A look at Young's modulus, lattice parameter a and bulk modulus in crystals of space group Im-3m

The table below lists the Young's modulus, lattice parameter a and bulk modulus of 8 crystals of space group Im-3m, all calculated with rigid-ion Morse in LAMMPS.

```
crystal,Young's modulus (GPa),a (Å),bulk modulus (GPa)
Ba3SrZr4O12,258,8.37,180.4
BaCa3Ti4O12,225,7.78,172.9
Ba3CaTi4O12,221,7.93,165.4
Ba3SrSn4O12,229,8.22,154.2
BaSr3Sn4O12,228,8.16,154.8
Ba4TiSn3O12,229,8.19,156.2
Sr4ZrTi3O12,243,7.96,171.2
Ba4ZrSn3O12,238,8.29,159.8
```

Of all the crystals here, Ba3SrZr4O12 has the largest lattice parameter a (8.37 Å) and BaCa3Ti4O12 the smallest (7.78 Å). Crystals with a higher Young's modulus tend to have a larger lattice parameter a as well, though not in every case.

Sr4ZrTi3O12 and Ba3SrSn4O12 go against this trend. Sr4ZrTi3O12 has the higher Young's modulus (243 GPa against 229 GPa), yet its lattice parameter a is smaller, at 7.96 Å against 8.22 Å. Split the table in two. The 4 crystals that contain titanium average 7.96 Å in lattice parameter a, the others 8.26 Å.

Whether all of these crystals can be made remains an open question that calculations of this kind do not answer, and some exist only on paper.